# Calculated band gaps for crystals of space group I-4m2 that contain arsenic

Below you will find 6 crystals of space group I-4m2 that contain arsenic. Their band gaps were calculated with PBE+D3(BJ), and Quantum ESPRESSO 7.5 was the program used. For the geometry, the structures were taken as relaxed earlier with PBEsol. The mean atomic mass in the table is not a calculated result. It follows directly from the chemical formula.

```
crystal     mean atomic mass (u)  band gap (eV)
In5As4P                       90           0.00
Al2InSb2As                    81           0.41
Al3BiAs2                      73           0.59
Al3SbAs2                      59           1.19
Al5As4P                       47           1.44
Al2InAsP2                     51           1.54
```

As a general pattern, the band gap tends to be smaller where the mean atomic mass is higher. Some crystals may not follow it. Looking closely, Al2InAsP2 and Al5As4P do not fit the pattern. The mean atomic mass is 51 u for Al2InAsP2 and 47 u for Al5As4P, while the band gap is 1.54 eV for Al2InAsP2 and 1.44 eV for Al5As4P, so the band gap of Al2InAsP2 is larger.